## Calculated shear modulus, lattice parameter a and bulk modulus for crystals of space group Pa-3

The table below lists the shear modulus, lattice parameter a and bulk modulus of 10 crystals of space group Pa-3, all calculated with r2SCAN+D3(BJ) in VASP.

```
crystal  shear modulus (GPa)  a (Å)  bulk modulus (GPa)
RuS2                  135.59  5.606                 190
RuSe2                 106.54  5.943                 156
PtS2                   54.31  5.838                 153
TiS2                   45.83  5.969                 115
TiSe2                  39.67  6.277                  96
AlP                    59.17  6.674                  91
AlAs                   51.21  6.930                  77
HfTe2                  31.87  7.058                  73
TiTe2                  35.16  6.873                  59
AlSb                   37.55  7.521                  57
```

The shear modulus ranges from 31.87 GPa for HfTe2 up to 135.59 GPa for RuS2. Crystals with a higher bulk modulus mostly also have a higher shear modulus. This does not hold for TiS2 and AlP, though: the bulk modulus of TiS2 is higher (115 GPa compared with 91 GPa), yet its shear modulus is lower than that of AlP (45.83 GPa compared with 59.17 GPa). TiSe2 and AlAs also break the pattern: TiSe2 has the higher bulk modulus (96 GPa against 77 GPa), yet its shear modulus of 39.67 GPa is lower than the 51.21 GPa of AlAs.